We calculated the net spin moments per atom of 9 crystals of space group R3m with PBE, using Quantum ESPRESSO, and the results are collected in the table. The column for mean atomic mass is determined by the formula alone, not by the calculations.

```
crystal,mean atomic mass (u),net moment per atom (μB)
Ga2NiO4,37.45,0.00
LuMnCoO4,50.41,0.99
LaCrFeO4,44.39,1.13
LuFeCoO4,50.53,1.14
Mn2CoNiSb2,78.50,1.17
Mn2ZnCdTe4,99.76,1.25
MgMnSe2,59.30,1.25
MnZnSe2,69.56,1.25
Mn3CdTe4,98.45,1.88
```

If we compare the net spin moment per atom with the mean atomic mass, we find that the two rise together for the most part. MgMnSe2 does not fit this tendency: its net spin moment per atom is larger than that of Mn2CoNiSb2 (1.25 μB against 1.17 μB), yet its mean atomic mass is lower (59.30 u against 78.50 u).